For this sheet I ran vdW-DF-cx calculations in SIESTA 5.4.2 on 10 crystals that contain aluminium. The table gives the resulting density, band gap, formation energy and mean nearest-neighbour distance.

| crystal | structure | density (g/cm³) | band gap (eV) | formation energy (eV/atom) | mean nearest-neighbour distance (Å) |
|---|---|---|---|---|---|
| ScAl2 | cubic Laves | 3.036 | 0.00 | -0.5004 | 2.83 |
| AlCuS2 | I-42d | 3.449 | 1.99 | -0.9191 | 2.29 |
| GaAl3N4 | P3m1 | 3.943 | 3.29 | -1.4663 | 1.91 |
| ScAlN2 | R-3m | 4.197 | 0.78 | -1.9647 | 2.12 |
| NbAl3 | I4/mmm | 4.546 | 0.00 | -0.4098 | 2.72 |
| LaAl2 | cubic Laves | 4.826 | 0.00 | -0.5027 | 3.03 |
| LaSc2AlO6 | R3 | 5.086 | 4.34 | -3.7034 | 2.00 |
| TiAl2Ru | F-43m | 5.850 | 0.49 | -0.5568 | 2.65 |
| LaAl2BiO6 | P4/nbm | 7.594 | 2.82 | -3.0315 | 2.03 |
| Nb2Al3Pt | P6_3/mmc | 8.197 | 0.00 | -0.6464 | 2.62 |

The density ranges from 3.036 g/cm³ for ScAl2 up to 8.197 g/cm³ for Nb2Al3Pt. I looked for a connection between the density and the formation energy but see none that is clear.